**Crystals of space group P-4m2: elastic constant C11, maximum zone-centre phonon frequency without LO shift, elastic constant C33 and mean nearest-neighbour distance**

Below are the elastic constant C11, maximum zone-centre phonon frequency without LO shift, elastic constant C33 and mean nearest-neighbour distance of 12 crystals of space group P-4m2, each calculated with PET-OMat-S using UPET.

```
crystal        C11 (GPa)  max. phonon at Γ, no LO shift (cm⁻¹)  C33 (GPa)  mean nearest-neighbour distance (Å)
La2NiCuSb4        112.13                                182.75         81                                2.917
TiNbAl3Co3        185.32                                405.49        201                                2.644
VFeNi3Pt3         282.50                                240.38        281                                2.616
In3AsP2           100.00                                307.32         79                                2.603
Mn2CuAuAs2         85.21                                208.10        109                                2.594
Zn2TeSe            86.38                                181.13         66                                2.555
Y4MnFe3Si4        167.65                                383.25         93                                2.547
Hf2CoPd3Si4       207.33                                537.69        284                                2.459
VGeSnC            102.94                                601.83        115                                2.229
BiVO4             313.57                                564.00        430                                2.190
YGaN2             211.38                                577.46        156                                2.091
Hf4TiSi2GeO16     371.33                                996.77        428                                1.781
```

Where the mean nearest-neighbour distance is larger, the maximum zone-centre phonon frequency without LO shift is usually lower. Compare TiNbAl3Co3 with Zn2TeSe: TiNbAl3Co3 has the larger mean nearest-neighbour distance (2.644 Å versus 2.555 Å), but a maximum zone-centre phonon frequency without LO shift (405.49 cm⁻¹) that is higher than that of Zn2TeSe (181.13 cm⁻¹). Mean maximum zone-centre phonon frequency without LO shift: 639.24 cm⁻¹ for the 3 crystals that contain silicon, 363.16 cm⁻¹ for all others.